**Formation energy and volume per atom computed for crystals of space group P-3m1 that contain germanium**

This file covers 20 crystals of space group P-3m1 that contain germanium. Their formation energy and volume per atom are results of calculations with PBE in VASP, not measured values. Mean atomic masses are included for reference. They follow from the formula of each crystal.

```json
[
  {"crystal": "GePb2", "formation energy (eV/atom)": 0.267, "volume per atom (Å³)": 36.82, "mean atomic mass (u)": 162.3},
  {"crystal": "Au2Ge2Te5", "formation energy (eV/atom)": -0.049, "volume per atom (Å³)": 26.10, "mean atomic mass (u)": 130.8},
  {"crystal": "Pt2Ge3", "formation energy (eV/atom)": -0.235, "volume per atom (Å³)": 18.39, "mean atomic mass (u)": 121.6},
  {"crystal": "Ge2SnTe3", "formation energy (eV/atom)": -0.139, "volume per atom (Å³)": 28.99, "mean atomic mass (u)": 107.8},
  {"crystal": "GeSn2Te2Se", "formation energy (eV/atom)": -0.259, "volume per atom (Å³)": 29.22, "mean atomic mass (u)": 107.4},
  {"crystal": "GeSn2", "formation energy (eV/atom)": 0.040, "volume per atom (Å³)": 32.30, "mean atomic mass (u)": 103.3},
  {"crystal": "YCd2Ge2", "formation energy (eV/atom)": -0.309, "volume per atom (Å³)": 23.71, "mean atomic mass (u)": 91.8},
  {"crystal": "Ge2SnSe3", "formation energy (eV/atom)": -0.278, "volume per atom (Å³)": 24.35, "mean atomic mass (u)": 83.5},
  {"crystal": "Dy2Fe5Ge8", "formation energy (eV/atom)": -0.252, "volume per atom (Å³)": 15.66, "mean atomic mass (u)": 79.0},
  {"crystal": "Ge2PbS3", "formation energy (eV/atom)": -0.290, "volume per atom (Å³)": 22.27, "mean atomic mass (u)": 74.8},
  {"crystal": "CoNi2Ge6", "formation energy (eV/atom)": -0.165, "volume per atom (Å³)": 15.64, "mean atomic mass (u)": 68.0},
  {"crystal": "Ge3Se2S", "formation energy (eV/atom)": -0.204, "volume per atom (Å³)": 21.80, "mean atomic mass (u)": 68.0},
  {"crystal": "LaAl2Ge2", "formation energy (eV/atom)": -0.481, "volume per atom (Å³)": 22.80, "mean atomic mass (u)": 67.6},
  {"crystal": "SiGe3", "formation energy (eV/atom)": 0.027, "volume per atom (Å³)": 22.80, "mean atomic mass (u)": 61.5},
  {"crystal": "Ge2SnS3", "formation energy (eV/atom)": -0.257, "volume per atom (Å³)": 21.64, "mean atomic mass (u)": 60.0},
  {"crystal": "Zn4Fe2SiGe", "formation energy (eV/atom)": 0.159, "volume per atom (Å³)": 14.69, "mean atomic mass (u)": 59.2},
  {"crystal": "Hf2GeO6", "formation energy (eV/atom)": -2.614, "volume per atom (Å³)": 10.43, "mean atomic mass (u)": 58.4},
  {"crystal": "YAl2Ge2", "formation energy (eV/atom)": -0.426, "volume per atom (Å³)": 21.03, "mean atomic mass (u)": 57.6},
  {"crystal": "HfCu2GeO4", "formation energy (eV/atom)": -1.376, "volume per atom (Å³)": 13.95, "mean atomic mass (u)": 55.3},
  {"crystal": "Mg2GeO4", "formation energy (eV/atom)": -2.296, "volume per atom (Å³)": 11.36, "mean atomic mass (u)": 26.5}
]
```

Crystals with a larger volume per atom tend to have a higher mean atomic mass as well, although the relation is not strict. One case that departs from this is LaAl2Ge2, whose volume per atom of 22.80 Å³ exceeds the 18.39 Å³ of Pt2Ge3, while its mean atomic mass of 67.6 u is lower than the 121.6 u of Pt2Ge3. Along the series Ge2SnS3 21.64 Å³, Ge2SnSe3 24.35 Å³, Ge2SnTe3 28.99 Å³, in which one element is replaced by the next one down its group, the volume per atom increases at each step. The volume per atom ranges from 10.43 Å³ for Hf2GeO6 to 36.82 Å³ for GePb2. The 3 crystals that contain oxygen have a mean volume per atom of 11.91 Å³, compared with 23.42 Å³ for the others. As is usual for PBE, the volumes here are expected to be slightly larger than measured, and the densities slightly lower.